**Notes on electron affinity and minimum direct gap of films with (110) faces**

I ran PBEsol+D3(BJ) calculations in PySCF for 6 films with (110) faces and collected their electron affinity and minimum direct gap in the table below. Before these calculations I had relaxed all crystal structures with PBEsol.

\begin{tabular}{lrrrr}
\hline
crystal & crystal structure & film & electron affinity (eV) & minimum direct gap (eV) \\
\hline
CsCl(110) & rock salt & 4.9 Å & 1.2 & 4.396 \\
InAgS2(110) & I-42d & 4.1 Å & 4.2 & 2.123 \\
CdSe(110) & zinc blende & 4.3 Å & 3.8 & 1.940 \\
GeS2(110) & I-42d & 7.9 Å & 4.4 & 1.889 \\
AlP(110) & zinc blende & 11.6 Å & 4.8 & 1.586 \\
InP(110) & zinc blende & 16.6 Å & 4.2 & 0.964 \\
\hline
\end{tabular}

CsCl(110) has the largest minimum direct gap in the table, 4.396 eV, and InP(110) has the smallest minimum direct gap, 0.964 eV. On the whole, the electron affinity is smaller where the minimum direct gap is larger. GeS2(110) and InP(110) go against this. GeS2(110) has the larger minimum direct gap of the two, 1.889 eV compared with 0.964 eV, but its electron affinity, 4.4 eV, is larger than the 4.2 eV of InP(110).